# Calculated minimum optical phonon frequency, density and maximum zone-centre phonon frequency without LO shift of crystals of three elements

Listed below are 8 crystals of three elements together with their minimum optical phonon frequency, density and maximum zone-centre phonon frequency without LO shift. These values were obtained from PET-OMAD-S calculations in UPET 0.3.1. The mean atomic mass is included for reference. It is determined by the formula, not by the calculations.

```
crystal  structure  min. optical phonon at Γ (cm⁻¹)  density (g/cm³)  max. phonon at Γ, no LO shift (cm⁻¹)  mean atomic mass (u)
Ga3AlN4      P-4m2                            144.2             5.44                                744.15                 36.52
HgSnS2       P-4m2                            -31.1             5.48                                233.56                 95.86
AgPtRh3        R3m                             64.9            14.15                                233.38                122.34
HfTaC2      P4/nmm                            102.0            13.82                                655.50                 95.87
SnPbTe2     P4/nmm                             15.3             7.48                                101.57                145.28
ZrWO5         Amm2                           -117.9             5.93                                902.30                 50.72
Cd3PbS4      Pm-3m                             45.8             6.60                                229.25                 84.08
AgPtIr3        R3m                             52.0            19.91                                201.93                175.92
```

The data indicate that maximum zone-centre phonon frequency without LO shift and mean atomic mass tend to move in opposite directions. A higher maximum zone-centre phonon frequency without LO shift is mostly accompanied by a lower mean atomic mass. This does not hold for HfTaC2 and Cd3PbS4. The maximum zone-centre phonon frequency without LO shift is 655.50 cm⁻¹ for HfTaC2 and 229.25 cm⁻¹ for Cd3PbS4, whereas the mean atomic mass is 95.87 u for HfTaC2 and 84.08 u for Cd3PbS4, so that the mean atomic mass of HfTaC2 is higher. At 902.30 cm⁻¹, the maximum zone-centre phonon frequency without LO shift of ZrWO5 is the highest in this set. That of SnPbTe2, at 101.57 cm⁻¹, is the lowest. For clarity, imaginary phonon frequencies are listed in the table as negative numbers. Any such entry indicates that the structure is unstable in this form.